**Crystals that contain tantalum: volumes per atom**

Using the unnamed code with r2SCAN, the volumes per atom were calculated for 13 crystals that contain tantalum. The table below shows what came out. The mean atomic mass in the table comes from the formula of each crystal, not from the calculations.

| crystal | volume per atom (Å³) | mean atomic mass (u) |
|---|---|---|
| HfTaC (P3m1) | 14.9 | 124 |
| HfTi2TaN4 (Pmm2) | 10.3 | 64 |
| ZrTa2N3 (I4/mmm) | 11.1 | 83 |
| TaW3 (P4_2/mmc) | 16.6 | 183 |
| TaNb3PN3 (Pm) | 12.1 | 67 |
| Ta6CN2 (P312) | 13.4 | 125 |
| TiTa3C4 (Pm-3m) | 10.9 | 80 |
| TaSiAs (P4/nmm) | 16.1 | 95 |
| TaV2 (cubic Laves) | 14.9 | 94 |
| TaNbC2 (Fd-3m) | 11.2 | 74 |
| TaAlCu (Imma) | 14.3 | 90 |
| Ta2InMo (Heusler) | 18.0 | 143 |
| TaNbMo (I4mm) | 17.1 | 123 |

The mean atomic mass and the volume per atom tend to go together here. In most cases, a crystal whose mean atomic mass is higher also has a volume per atom that is larger, although there can be exceptions. Ta6CN2 does not follow this pattern. Its mean atomic mass of 125 u is higher than the 95 u of TaSiAs, yet its volume per atom, 13.4 Å³, is smaller than that of TaSiAs (16.1 Å³). We find another exception in ZrTa2N3 and TaNb3PN3. Although the mean atomic mass is higher for ZrTa2N3 (83 u) than for TaNb3PN3 (67 u), the volume per atom of ZrTa2N3, 11.1 Å³, is smaller than that of TaNb3PN3, which is 12.1 Å³. It helps to compare groups. Among the 4 crystals that contain nitrogen, the volume per atom averages 11.7 Å³, whereas the remaining crystals average 14.9 Å³. It is instructive to compare Ta6CN2 with TaNbMo. Their mean atomic mass is almost the same (125 u and 123 u), yet the volume per atom is 13.4 Å³ for Ta6CN2 and 17.1 Å³ for TaNbMo. The volume per atom spans a range from 10.3 Å³ for HfTi2TaN4 up to 18.0 Å³ for Ta2InMo. These are the smallest and largest values in the table.